# Calculated values: density of states near the Fermi level and work function of films with (110) faces

In the following table, 10 films with (110) faces are compared by their density of states near the Fermi level and work function, as calculated with PBE in GPAW.

<table>
<tr><th>crystal</th><th>crystal structure</th><th>film</th><th>DOS within 0.2 eV of the Fermi level (states/eV per atom)</th><th>work function (eV)</th></tr>
<tr><td>YCu(110)</td><td>–</td><td>7 Å, Y at the surface</td><td>0.91</td><td>3.188</td></tr>
<tr><td>ZrTiC2(110)</td><td>P4/mmm</td><td>9.1 Å</td><td>0.17</td><td>3.980</td></tr>
<tr><td>TiZnNiCu(110)</td><td>P4mm</td><td>8.6 Å</td><td>0.76</td><td>4.217</td></tr>
<tr><td>VSiGe(110)</td><td>F222</td><td>6.1 Å</td><td>0.59</td><td>4.497</td></tr>
<tr><td>Mo(110)</td><td>bcc</td><td>13.4 Å</td><td>0.84</td><td>4.522</td></tr>
<tr><td>WMoSi2Ge2(110)</td><td>P4mm</td><td>4.6 Å</td><td>0.80</td><td>4.539</td></tr>
<tr><td>CoCu3(110)</td><td>Fm-3m</td><td>8.1 Å</td><td>1.12</td><td>4.665</td></tr>
<tr><td>Al2FeNi3(110)</td><td>–</td><td>12 Å, Fe at the surface</td><td>0.66</td><td>4.702</td></tr>
<tr><td>InP(110)</td><td>rock salt</td><td>7.8 Å</td><td>0.35</td><td>4.865</td></tr>
<tr><td>NiCu(110)</td><td>CsCl type</td><td>6.0 Å</td><td>1.47</td><td>4.959</td></tr>
</table>

Of the crystals listed, NiCu(110) has the largest work function, at 4.959 eV, and YCu(110) has the smallest, at 3.188 eV. Within this set, the work function does not follow the density of states near the Fermi level in any recognizable way.